# Calculated formation energy, bulk modulus and mean nearest-neighbour distance for crystals of space group I4/mcm

Below you'll find the formation energy, bulk modulus and mean nearest-neighbour distance of 11 crystals of space group I4/mcm. Everything was calculated in the unnamed plane-wave code at the PBE level. The mean atomic mass follows directly from the chemical formula, so no calculation was needed for it.

```
crystal   formation energy (eV/atom)  bulk modulus (GPa)  mean atomic mass (u)  mean nearest-neighbour distance (Å)
SrTiO3                       -3.1406               167.5                 36.70                               2.1107
KBa4Sb3O                     -1.3492                25.1                107.74                               2.8772
KBa4P3O                      -1.3143                30.4                 77.48                               2.6767
KBa4Bi3O                     -1.2665                22.8                136.82                               2.9295
Al2Pt                        -0.6928               133.2                 83.01                               2.6466
In2Pt                        -0.3893                90.4                141.57                               2.8574
MnSi2                        -0.2487               182.6                 37.04                               2.4103
PtPb2                        -0.1447                73.7                203.16                               3.0008
Tl2Pt                        -0.0563                63.6                201.28                               2.9418
InRuSn4                      -0.0194                64.7                115.12                               2.9226
Na2Zn                         0.0284                13.8                 37.12                               3.0497
```

Crystals with a higher bulk modulus mostly have a smaller mean nearest-neighbour distance. It doesn't hold for PtPb2 compared with KBa4Sb3O. Its bulk modulus is higher (73.7 GPa against 25.1 GPa), yet its mean nearest-neighbour distance, at 3.0008 Å, is larger than that of KBa4Sb3O, at 2.8772 Å. Na2Zn has the largest mean nearest-neighbour distance here, 3.0497 Å. At the other end is SrTiO3, with 2.1107 Å.